# Films that contain indium: electron affinity, minimum direct gap and ionisation energy

For 12 films that contain indium, this entry gives electron affinity, minimum direct gap and ionisation energy as obtained from vdW-DF-cx calculations in SIESTA. The crystal structures had been relaxed with PBEsol before these calculations.

```
crystal,crystal structure,film,electron affinity (eV),minimum direct gap (eV),ionisation energy (eV)
AlInO3(11-20),R3c,5.2 Å,4.83,1.653,6.48
InAgO2(11-20),R-3m,8.2 Å,4.57,0.509,5.08
In5SbP4(11-20),R3m,6.4 Å,4.48,0.530,4.98
Al2GaInP4(010),Cm,9.8 Å,4.38,1.275,5.36
GaInS3(10-10),R32,5.5 Å,4.30,1.971,6.27
GaInSbAs(11-20),P3m1,6.5 Å,4.25,1.102,4.96
InN(11-20),wurtzite,3.5 Å,4.15,1.504,5.43
GaIn3As4(010),Cm,10.6 Å,4.00,0.835,4.83
ScInN2(010),C2/m,6.5 Å,3.86,0.343,4.20
GaInSb2(11-20),R3m,8.9 Å,3.79,0.958,4.51
AlIn4As3P2(100),I-4m2,4.2 Å,3.51,1.743,5.21
In2Ag3BiO6(010),C2/m,15.3 Å,3.48,1.651,5.03
```

- A higher ionisation energy goes, on the whole, with a larger minimum direct gap.
- Against the trend, InAgO2(11-20) combines a higher ionisation energy than GaInSbAs(11-20) (5.08 eV versus 4.96 eV) with a smaller minimum direct gap (0.509 eV versus 1.102 eV).
- In the comparison of In5SbP4(11-20) with GaInSb2(11-20), too, the tendency does not hold. With 4.98 eV, In5SbP4(11-20) has the higher ionisation energy of the two (GaInSb2(11-20): 4.51 eV), yet its minimum direct gap of 0.530 eV is smaller than the 0.958 eV found for GaInSb2(11-20).
- Similar ionisation energy does not imply similar minimum direct gap: InAgO2(11-20) (5.08 eV, 0.509 eV) and In2Ag3BiO6(010) (5.03 eV, 1.651 eV) show this.